This table brings together 10 crystals of space group C2/c that contain oxygen and reports their formation energy and band gap, which we compute with PBEsol in GPAW. The formula alone determines the mean atomic mass, so this column is not a calculated result.

| crystal | formation energy (eV/atom) | mean atomic mass (u) | band gap (eV) |
|---|---|---|---|
| Cu2PtO2 | -0.11 | 70.83 | 0.000 |
| CaPb2O5 | -1.39 | 66.81 | 0.484 |
| CaSn2O5 | -2.01 | 44.69 | 1.635 |
| MgZnO2 | -2.07 | 30.42 | 2.194 |
| SnSeO4 | -0.81 | 43.61 | 2.616 |
| CaGe2O5 | -2.16 | 33.17 | 2.703 |
| TaBiO4 | -2.25 | 75.65 | 2.959 |
| PbSeO4 | -0.89 | 58.36 | 3.290 |
| SrZnSi2O6 | -2.63 | 30.52 | 4.085 |
| CaSi2O5 | -2.92 | 22.03 | 4.945 |

- The formation energy ranges from -2.92 eV/atom for CaSi2O5 to -0.11 eV/atom for Cu2PtO2.
- The band gap and the formation energy mostly move in opposite directions in this table.
- Compare PbSeO4 with MgZnO2: the band gap of PbSeO4, 3.290 eV, exceeds that of MgZnO2, 2.194 eV, yet the formation energy of PbSeO4, -0.89 eV/atom, is higher than the -2.07 eV/atom of MgZnO2.